**Calculated band gaps for crystals that contain chlorine**

Using PySCF and RPBE, we determined the band gaps of 8 crystals that contain chlorine. The table summarizes these results. The geometries were taken from an earlier relaxation with PBEsol. The mean atomic mass in the table was obtained directly from the formula and not from the calculations.

| crystal | band gap (eV) | mean atomic mass (u) |
|---|---|---|
| K2TaCl6 (Fm-3m) | 0.0 | 52.43 |
| LiBiCl6 (R-3) | 0.7 | 53.58 |
| In2AuCl3 (P-3m1) | 1.2 | 88.83 |
| LiAgCl2 (P4/mmm) | 1.5 | 46.43 |
| CsPbCl3 (R3m) | 1.9 | 89.29 |
| TlCl (CsCl type) | 2.0 | 119.91 |
| TlCl (Cmcm) | 2.4 | 119.91 |
| TlCl (rock salt) | 2.4 | 119.91 |

The mean band gap was 2.3 eV among the 3 crystals that contain thallium and 1.1 eV among the others. A higher mean atomic mass was, as a rule, accompanied by a larger band gap. The comparison of LiBiCl6 with LiAgCl2 ran counter to this: a mean atomic mass of 53.58 u against 46.43 u came with a band gap of 0.7 eV against 1.5 eV, so the band gap of LiBiCl6 was smaller.